Maximum atomic spin moment and maximum gap near the Fermi level in a set of point defects in crystals that contain aluminium

The 10 point defects in crystals that contain aluminium in the table below are compared by their maximum atomic spin moment and maximum gap near the Fermi level, which were computed with GPAW at the LDA level. For the structures, I used geometries that had been relaxed earlier with PBEsol.

| crystal | crystal structure | defect | max. spin moment of an atom (μB) | max. gap near the Fermi level (eV) |
|---|---|---|---|---|
| GaAl3N4 | P-43m | Si-doped, cell of 32 atoms | 0.195 | 1.3 |
| AlN | wurtzite | Cd-doped, cell of 36 atoms | 0.061 | 3.5 |
| Al2O3 | C2/m | 5.56% N | 0.278 | 3.1 |
| VAlSe4 | I-4 | V-on-Al antisite, +1.2% biaxial strain in the (001) plane, cell of 30 atoms | 0.824 | 0.3 |
| Al2AsP | R3m | Al vacancy (next to 1 As and 3 P), cell of 27 atoms | 0.070 | 1.2 |
| AlBN2 | P3m1 | N vacancy (1-fold site), cell of 35 atoms | 0.103 | 2.8 |
| AlGaO3 | Cm | Ga vacancy (6-fold site), cell of 29 atoms | 0.292 | 3.3 |
| AlCl3 | – | 4.17% Se, sheet | 0.373 | 4.0 |
| ScAlBi2O6 | R3 | 25% Cd | 0.121 | 2.5 |
| GaAlN2 | Pmn2_1 | O-doped, cell of 32 atoms | 0.177 | 2.3 |

Knowing the maximum atomic spin moment of a crystal in this table does not give a clear indication of its maximum gap near the Fermi level. Of all the crystals in the table, the V-on-Al antisite in VAlSe4 has the largest maximum atomic spin moment at 0.824 μB, while Cd-doped AlN has the smallest maximum atomic spin moment at 0.061 μB.